## Table of electron affinity and band gap, films that contain aluminium

For 13 films that contain aluminium, electron affinity and band gap were calculated with LDA, using GPAW. The results are tabulated below. These calculations start from structures relaxed with r2SCAN.

| crystal | crystal structure | film | electron affinity (eV) | band gap (eV) |
|---|---|---|---|---|
| AlN(001) | rock salt | 6.1 Å | 1.843 | 3.32 |
| AlGa2SbAs2(11-20) | P3m1 | 6.2 Å | 5.004 | 0.23 |
| Al2AsP(11-20) | R3m | 5.9 Å | 5.261 | 0.35 |
| GaAlAs2(11-20) | P3m1 | 8.0 Å | 3.983 | 1.48 |
| AlIn2As3(100) | I-4m2 | 4.2 Å | 3.891 | 1.50 |
| AlIn2Sb3(11-20) | P3m1 | 4.5 Å | 3.793 | 1.19 |
| AlPO4(110) | C222_1 | 5.1 Å | 2.924 | 5.76 |
| AlGa2Sb2As(11-20) | P3m1 | 8.5 Å | 4.220 | 0.78 |
| Ga3AlAs4(11-20) | P3m1 | 8.0 Å | 3.951 | 1.45 |
| Al3Ga2P5(010) | Cm | 7.7 Å | 4.496 | 1.29 |
| AlGa4As5(11-20) | R3m | 8.1 Å | 4.129 | 1.04 |
| Al2GaAs2P(010) | Imm2 | 5.9 Å | 5.071 | 0.50 |
| AlAs(001) | Pa-3 | 13.9 Å | 4.453 | 1.04 |

A larger electron affinity generally goes with a smaller band gap, though not in every case. An exception: GaAlAs2(11-20) has a larger electron affinity than AlIn2Sb3(11-20) (3.983 eV, 3.793 eV), while its band gap of 1.48 eV is larger than the 1.19 eV of AlIn2Sb3(11-20).